## Point defects in crystals that contain gallium: change in volume per atom and distance to the site's neighbours

Each row is one of 16 point defects in crystals that contain gallium. The change in volume per atom and distance to the site's neighbours come from calculations with r2SCAN. The program was the unnamed code.

```
crystal      crystal structure                      defect  change in volume (%)  mean distance to neighbours (Å)
Ga3InN4                 P6_3mc  Ge-doped, cell of 32 atoms                 0.814                             1.91
GaInO3                P6_3/mmc  Ni-doped, cell of 40 atoms                −0.369                             1.91
GaAlN2                    P3m1  Ge-doped, cell of 32 atoms                 1.662                             1.96
Ga4PN3                   P-43m   C-doped, cell of 32 atoms                 0.459                             2.01
AlGa7N8                   P3m1                    14.3% Mg                 1.854                             2.05
Ga3SbAs2                  P3m1                     5.56% C                −2.487                             2.07
AlGa3PN3                    Cm                    5.56% Zn                −0.513                             2.12
AlGa5P3N3                 P3m1   O-doped, cell of 48 atoms                 0.907                             2.15
Ga5InN6                   P3m1  Pb-doped, cell of 36 atoms                 3.210                             2.28
ZnGa2S4                  P-42m  As-doped, cell of 28 atoms                 1.509                             2.41
LaGaSe2O                Pca2_1  Zn-doped, cell of 40 atoms                −0.559                             2.44
GaSb               zinc blende  Ir-doped, cell of 32 atoms                −0.378                             2.54
Al4Ga2Sb5As               P3m1  Si-doped, cell of 48 atoms                 0.162                             2.64
Al2GaAs2P                   Cm                    16.7% Te                 1.802                             2.68
GaMo2C                P6_3/mmc  Zn-doped, cell of 32 atoms                −0.266                             2.91
ThGaRh                   P-62m                    16.7% Zr                −2.678                             3.04
```

Take the averages. The 7 crystals that contain nitrogen come to 2.07 Å in distance to the site's neighbours, and the rest to 2.52 Å. These crystals show no clear relation between change in volume per atom and distance to the site's neighbours.